### The density of states near the Fermi level and Fermi velocity of crystals of space group I4/mmm

We calculated the density of states near the Fermi level and Fermi velocity of 9 crystals of space group I4/mmm. The method was r2SCAN, and the program was VASP. The results fill the table below. These calculations start from structures that were already relaxed with PBEsol. No calculation went into the mean atomic mass. The formula determines it.

```
crystal  mean atomic mass (u)  DOS within 0.2 eV of the Fermi level (states/eV per atom)  mean Fermi velocity (×10⁵ m/s)
Rh2IrSn                   129                                                       1.11                             2.3
VNi3                       57                                                       0.61                             2.9
VPd3                       93                                                       0.75                             3.4
GaRu3                      93                                                       1.10                             3.7
VPt3                      159                                                       0.75                             4.0
Na3In                      46                                                       0.52                             6.0
Si2Pb                      88                                                       0.43                            11.5
AlHg3                     157                                                       0.32                            12.9
Al3Sn                      50                                                       0.40                            13.9
```

There is a clear trend. A higher density of states near the Fermi level tends to come with a lower Fermi velocity. A few crystals may break it. Not every crystal fits. GaRu3 has a higher density of states near the Fermi level than VNi3, 1.10 states/eV per atom against 0.61 states/eV per atom. Yet its Fermi velocity is higher, 3.7 ×10⁵ m/s against 2.9 ×10⁵ m/s. At the top for density of states near the Fermi level stands Rh2IrSn, with 1.11 states/eV per atom. At the bottom stands AlHg3, with 0.32 states/eV per atom.